# Crystals that contain magnesium: calculated effective hole mass, band gap and effective electron mass

For 6 crystals that contain magnesium, we calculated the effective hole mass, band gap and effective electron mass using PBE as implemented in GPAW, and the results are collected here. The crystal structures were relaxed beforehand with PBEsol. The mean atomic mass is set by the formula, not by the calculations.

```
crystal	hole mass (mₑ)	band gap (eV)	mean atomic mass (u)	electron mass (mₑ)
MgGeP2 (I-42d)	0.28	1.43	39.72	0.362
MgGeO3 (C2/m)	2.89	2.94	28.99	0.351
MgZn2O3 (R3)	0.73	1.54	33.84	0.233
MgMnCd2S4 (Pm)	0.53	0.98	54.04	0.163
MgCd4O5 (I-4)	0.27	0.34	55.39	0.088
MgZnHgTe3 (C222_1)	0.23	0.90	112.18	0.085
```

The band gap ranges from 0.34 eV for MgCd4O5 to 2.94 eV for MgGeO3. The band gap and the mean atomic mass broadly move in opposite directions: where the band gap is larger, the mean atomic mass is mostly lower. MgZnHgTe3 and MgCd4O5 go against this trend: MgZnHgTe3 has the larger band gap of the two (0.90 eV against 0.34 eV), yet its mean atomic mass is higher (112.18 u against 55.39 u).